## Calculated maximum shift of a host atom, outward shift of the neighbours and defect formation energy for point defects in crystals that contain manganese

The table lists the maximum shift of a host atom, outward shift of the neighbours and defect formation energy of 6 point defects in crystals that contain manganese, all calculated with rev-vdW-DF2 in VASP 6.6.1.

```
crystal     crystal structure                                                                              defect  max. shift of a host atom (Å)  mean outward shift of neighbours (Å)  defect formation energy (eV)
MnBi2Te4                 R-3m  Te vacancy (3-fold site), +3% biaxial strain in the (0001) plane, cell of 27 atoms                            0.4                                −0.199                          1.58
MnNiP2S6                   C2                                           S vacancy (site 2 of 3), cell of 29 atoms                            0.3                                −0.199                          1.17
MnPS3                    C2/m                                           S vacancy (site 1 of 2), cell of 29 atoms                            0.3                                −0.270                          1.24
Sc2MnGeTe5               P3m1                                                        Mn vacancy, cell of 35 atoms                            0.3                                −0.005                         −0.25
MnC2S2N2                  P-1                                                   N-on-C antisite, cell of 28 atoms                            0.5                                 0.170                          0.00
MnH2O2                   C2/m                                                         H vacancy, cell of 29 atoms                            0.5                                 0.131                          0.15
```

The defect formation energy ranges from −0.25 eV for the Mn vacancy in Sc2MnGeTe5 to 1.58 eV for the Te vacancy in MnBi2Te4. Crystals with a higher defect formation energy mostly have a smaller outward shift of the neighbours. The Te vacancy in MnBi2Te4 and the S vacancy in MnPS3 break the tendency. The defect formation energy is higher for the Te vacancy in MnBi2Te4 (1.58 eV, against 1.24 eV), while the outward shift of the neighbours is larger for the Te vacancy in MnBi2Te4 (−0.199 Å, against −0.270 Å). All defects here carry no charge. We compute their energies for atoms exchanged with the pure elements.